The table lists the volume per atom, density and minimum direct gap of 9 crystals of space group P-3m1, calculated with optB88-vdW in SIESTA.

| crystal | volume per atom (Å³) | density (g/cm³) | minimum direct gap (eV) |
|---|---|---|---|
| LuYAl2O6 | 11.8 | 5.80 | 3.900 |
| Lu2O3 | 13.0 | 10.17 | 3.810 |
| Y2InN3 | 14.2 | 6.51 | 1.966 |
| TiSnS4 | 21.4 | 3.81 | 0.464 |
| CdZnS2 | 21.9 | 4.58 | 1.231 |
| HfSnS4 | 22.9 | 5.15 | 1.521 |
| ZrSnS4 | 23.0 | 4.06 | 1.391 |
| HfSeS | 24.2 | 6.62 | 1.079 |
| Sb2Te3 | 35.0 | 5.94 | 0.231 |

No crystal in the table exceeds the minimum direct gap of LuYAl2O6, which is 3.900 eV. None falls below that of Sb2Te3, which is 0.231 eV. The minimum direct gap and the volume per atom broadly move in opposite directions across the table. The trend does not hold for ZrSnS4 against TiSnS4. Although ZrSnS4 has a larger minimum direct gap, 1.391 eV compared with 0.464 eV, its volume per atom of 23.0 Å³ is larger than the 21.4 Å³ of TiSnS4. The minimum direct gap increases at every step along TiSnS4 0.464 eV, ZrSnS4 1.391 eV, HfSnS4 1.521 eV, where a single element is replaced by the one below it in the same group.